**Table of Young's modulus and volume per atom, crystals that contain nickel**

This table covers 11 crystals that contain nickel. The columns give Young's modulus and volume per atom, calculated with SevenNet-0 in SevenNet.

```
crystal       structure  Young's modulus (GPa)  volume per atom (Å³)
CoNiAsP            P3m1                  75.96                 13.05
NiPtRu2            P3m1                 180.89                 13.48
Li2VNiS4           C2/m                  43.14                 15.30
MnInNi2        P4_2/mmc                  73.92                 14.06
MnNi             P4/mmm                  84.73                 12.40
Fe2Ni2PdPt3        Pmm2                 158.04                 13.58
FeCoNi2PdPt3       Pmm2                 155.19                 13.38
InNi2CuBi          P3m1                  43.87                 17.41
In2Ni3Pd           I4mm                  45.40                 15.70
NiAs2O6           P-31m                 169.14                 10.24
NiPt3Si4             Pm                  97.07                 14.60
```

NiPtRu2 has the highest Young's modulus in the table, 180.89 GPa. The lowest Young's modulus belongs to Li2VNiS4, with 43.14 GPa. A higher Young's modulus mostly goes with a smaller volume per atom.

Compare NiPtRu2 and MnNi. For NiPtRu2, the Young's modulus is 180.89 GPa, for MnNi it is 84.73 GPa. So the Young's modulus of NiPtRu2 is higher. But the volume per atom of NiPtRu2, 13.48 Å³, is larger than that of MnNi, 12.40 Å³. Fe2Ni2PdPt3 and CoNiAsP likewise do not follow the tendency. For Fe2Ni2PdPt3, the Young's modulus is 158.04 GPa. For CoNiAsP, it is 75.96 GPa. The volume per atom is 13.58 Å³ for Fe2Ni2PdPt3 and 13.05 Å³ for CoNiAsP. So Fe2Ni2PdPt3 has the higher Young's modulus, but its volume per atom is larger. For the 4 crystals that contain platinum, the Young's modulus averages 147.80 GPa. For the remaining crystals it averages 76.59 GPa.